# Crystals of space group Cmmm: bulk moduli

Values of bulk moduli for 11 crystals of space group Cmmm follow. They were calculated with PET-OMAD-S in UPET. Unlike the other columns, the mean atomic mass is taken from the formula.

```
crystal,bulk modulus (GPa),mean atomic mass (u)
BaSrFe4P4,90.9,57.22
SrHfCu8Ge2,116.9,76.64
Ti4Al3Si,117.1,37.56
AlGaCu10Hg4,120.2,95.91
MoSe2O9,139.6,33.16
WMoO5,147.2,51.40
Ta5Nb,171.0,166.28
W2MoO9,173.2,50.64
Al3PtRh2,191.6,80.31
ZrSiO4,243.6,30.55
Nb8C5N,245.6,58.38
```

Here the mean atomic mass says little about the bulk modulus. The bulk modulus ranges from 90.9 GPa for BaSrFe4P4 to 245.6 GPa for Nb8C5N.